Here we look at 10 crystals of space group Pmm2. Their bulk modulus, volume per atom, Debye temperature and density were calculated in UPET with PET-MAD-S 1.6, and the table below shows the results.

<table>
<tr><th>crystal</th><th>bulk modulus (GPa)</th><th>volume per atom (Å³)</th><th>elastic Debye temperature (K)</th><th>density (g/cm³)</th></tr>
<tr><td>YScIn2N4</td><td>182.15</td><td>12.758</td><td>548.02</td><td>6.825</td></tr>
<tr><td>ZnHgTeSe</td><td>47.66</td><td>28.843</td><td>175.00</td><td>6.801</td></tr>
<tr><td>Al5InSb6</td><td>49.36</td><td>30.369</td><td>251.83</td><td>4.467</td></tr>
<tr><td>Al5InP6</td><td>76.92</td><td>21.309</td><td>469.48</td><td>2.829</td></tr>
<tr><td>Zn2PdRu</td><td>161.11</td><td>13.883</td><td>334.25</td><td>10.115</td></tr>
<tr><td>ZrHfTi2N4</td><td>238.95</td><td>10.667</td><td>700.78</td><td>8.202</td></tr>
<tr><td>Y2ScZn8In</td><td>72.49</td><td>18.527</td><td>308.04</td><td>6.428</td></tr>
<tr><td>Ba2Li2AsP</td><td>36.63</td><td>26.292</td><td>264.91</td><td>4.152</td></tr>
<tr><td>TaWMo2N4</td><td>279.63</td><td>10.273</td><td>495.05</td><td>12.380</td></tr>
<tr><td>Al5InAs6</td><td>65.39</td><td>23.749</td><td>346.99</td><td>4.074</td></tr>
</table>

On the whole, the bulk modulus rises along with the Debye temperature: where the Debye temperature is higher, the bulk modulus is usually higher too. You can see an exception in YScIn2N4 and TaWMo2N4: YScIn2N4 has the higher Debye temperature of the two, 548.02 K compared with 495.05 K, and still its bulk modulus (182.15 GPa) is lower than that of TaWMo2N4 (279.63 GPa). Going down the group in Al5InP6 469.48 K, Al5InAs6 346.99 K, Al5InSb6 251.83 K, the Debye temperature decreases from one member to the next.